The lattice parameter c, density and lattice parameter b of crystals of space group Pmc2_1

The table below lists the lattice parameter c, density and lattice parameter b of 6 crystals of space group Pmc2_1, all calculated with r2SCAN+D3(BJ)-ATM in the unnamed code.

```
crystal  c (Å)  density (g/cm³)   b (Å)
H4CSN2   7.357            1.479  5.4850
MgZnO2   5.136            4.312  5.6007
CaAlNO   5.127            3.053  6.2601
MgZnSe2  6.682            4.245  7.1046
Zr2S3O   7.264            5.136  7.4185
MgZnTe2  7.261            4.658  7.6894
```

With 5.136 g/cm³, Zr2S3O shows the highest density of the set, whereas H4CSN2, at 1.479 g/cm³, shows the lowest density. A tendency can be seen for the density to be higher in crystals whose lattice parameter b is larger.

Compared with MgZnO2, CaAlNO has the larger lattice parameter b (6.2601 Å against 5.6007 Å). Even so, its density is lower: 3.053 g/cm³ against 4.312 g/cm³. The 3 crystals that contain zinc have a mean density of 4.405 g/cm³, the others one of 3.223 g/cm³.